### Computed values of density of states near the Fermi level and Fermi velocity for crystals of three elements

The following values of density of states near the Fermi level and Fermi velocity were obtained from r2SCAN+rVV10 calculations in VASP 6.6.1 for 12 crystals of three elements. All calculations use crystal structures that had previously been relaxed with PBEsol. Unlike the other columns, the mean atomic mass is not calculated but taken from the formula.

| crystal | structure | DOS within 0.2 eV of the Fermi level (states/eV per atom) | mean atomic mass (u) | mean Fermi velocity (×10⁵ m/s) |
|---|---|---|---|---|
| MnFeNi | I4mm | 0.73 | 56 | 3.455 |
| CrMoC2 | R-3m | 0.41 | 43 | 4.084 |
| HfTaC2 | P4/mmm | 0.25 | 96 | 8.587 |
| BSbN2 | R3m | 0.21 | 40 | 5.255 |
| ZrTiN2 | P4/mmm | 0.39 | 42 | 7.706 |
| Zn2AuRe | P4/mmm | 0.52 | 128 | 4.618 |
| LiTiO2 | R-3m | 0.53 | 22 | 2.904 |
| SiGeSn2 | Cm | 0.34 | 85 | 9.833 |
| Al2CoNi | P4/mmm | 0.53 | 43 | 3.946 |
| AlCuAg | P3m1 | 0.29 | 66 | 9.588 |
| TaCo2Rh | P4/mmm | 0.66 | 100 | 3.495 |
| HfMoC2 | R-3m | 0.29 | 75 | 5.478 |

- In most cases, the crystals with a higher Fermi velocity are those with a lower density of states near the Fermi level.
- An exception is found in SiGeSn2 and BSbN2: although the Fermi velocity of SiGeSn2 is higher (9.833 ×10⁵ m/s against 5.255 ×10⁵ m/s), its density of states near the Fermi level is higher than that of BSbN2 (0.34 states/eV per atom against 0.21 states/eV per atom).
- The Fermi velocity ranges from 2.904 ×10⁵ m/s for LiTiO2 to 9.833 ×10⁵ m/s for SiGeSn2.